We calculated the minimum optical phonon frequency, shear modulus and Poisson's ratio of 19 crystals of three elements with PBEsol, using GPAW, and the results are collected in the following table.

| crystal | min. optical phonon at Γ (cm⁻¹) | shear modulus (GPa) | Poisson's ratio |
|---|---|---|---|
| Fe2CoRh (P4/mmm) | 164.87 | 91.61 | 0.320 |
| LaRh3B (Pm-3m) | 94.08 | 70.10 | 0.330 |
| LiFePt2 (P4/mmm) | 100.87 | 61.33 | 0.342 |
| GaCuS2 (P4/mmm) | 72.33 | 50.51 | 0.297 |
| KMgF3 (cubic perovskite) | 143.19 | 47.26 | 0.235 |
| AlCu2Au (Pmmm) | 113.40 | 39.37 | 0.379 |
| InNiSb (half-Heusler) | 143.08 | 37.69 | 0.329 |
| Sn3SeS2 (P-3m1) | 41.07 | 32.90 | 0.264 |
| Zn2SeS (P3m1) | 59.53 | 31.29 | 0.310 |
| Pb3SeS2 (I4/mmm) | 27.52 | 30.92 | 0.272 |
| SrPbF4 (R-3m) | 65.71 | 28.32 | 0.331 |
| CuInS2 (P-4m2) | 64.46 | 26.13 | 0.347 |
| In5SbAs4 (Imm2) | 37.80 | 25.59 | 0.294 |
| MgAgBi (half-Heusler) | 118.83 | 18.52 | 0.360 |
| MgHg2S3 (I-4m2) | 26.85 | 16.09 | 0.375 |
| NbAg3S4 (P-43m) | 50.67 | 14.70 | 0.290 |
| Hg2SeS (P-4m2) | 21.38 | 14.30 | 0.381 |
| Cs5Sr2Sb3 (I4/mmm) | 23.69 | 8.83 | 0.259 |
| RbPbI3 (cubic perovskite) | -32.03 | 7.00 | 0.322 |

- The highest minimum optical phonon frequency in the table is that of Fe2CoRh, at 164.87 cm⁻¹, whereas RbPbI3, at -32.03 cm⁻¹, has the lowest.
- There is a tendency for the minimum optical phonon frequency to increase along with the shear modulus: crystals with a higher shear modulus mostly have a higher minimum optical phonon frequency.
- An exception is Sn3SeS2: its shear modulus (32.90 GPa) is higher than that of MgAgBi (18.52 GPa), yet its minimum optical phonon frequency (41.07 cm⁻¹) is lower than that of MgAgBi (118.83 cm⁻¹).
- The mean minimum optical phonon frequency is 20.40 cm⁻¹ for the 3 crystals that contain lead and 79.76 cm⁻¹ for the rest of the set.

Where a phonon frequency in the table is negative, it stands for an imaginary frequency. This implies that the structure is unstable in the form in which it was computed.